Table of density of states near the Fermi level, Fermi velocity and lattice parameter a for crystals of the CsCl type that contain cadmium

All entries in the table come from PBEsol calculations in VASP and give the density of states near the Fermi level, Fermi velocity and lattice parameter a of 15 crystals of the CsCl type that contain cadmium.

```
crystal  DOS within 0.2 eV of the Fermi level (states/eV per atom)  mean Fermi velocity (×10⁵ m/s)   a (Å)
GdCd                                                          1.10                             3.0  3.7136
TmCd                                                          4.23                             0.9  3.6992
YCd                                                           1.14                             3.1  3.6906
ZnCd                                                          0.36                            14.3  3.3019
LuCd                                                          0.79                             4.7  3.6118
ScCd                                                          1.05                             3.4  3.4881
MgCd                                                          0.34                            12.5  3.4531
CaCd                                                          0.64                             7.0  3.7730
NaCd                                                          0.43                            10.1  3.6800
LiCd                                                          0.31                            11.2  3.2551
CdO                                                           0.32                             1.5  2.8910
NdCd                                                          4.19                             0.9  3.8052
BaCd                                                          0.73                             6.3  4.1467
LaCd                                                          1.28                             3.3  3.8595
SmCd                                                          4.36                             0.8  3.8128
```

The lattice parameter a is largest for BaCd, at 4.1467 Å, and smallest for CdO, at 2.8910 Å. A larger lattice parameter a mostly goes with a higher density of states near the Fermi level, though not in every case. Exceptions exist. One is BaCd, whose lattice parameter a of 4.1467 Å is larger than the 3.6992 Å of TmCd, while its density of states near the Fermi level of 0.73 states/eV per atom is lower than the 4.23 states/eV per atom of TmCd. LaCd and SmCd have nearly the same lattice parameter a, 3.8595 Å and 3.8128 Å, but their density of states near the Fermi level differs clearly, 1.28 states/eV per atom against 4.36 states/eV per atom.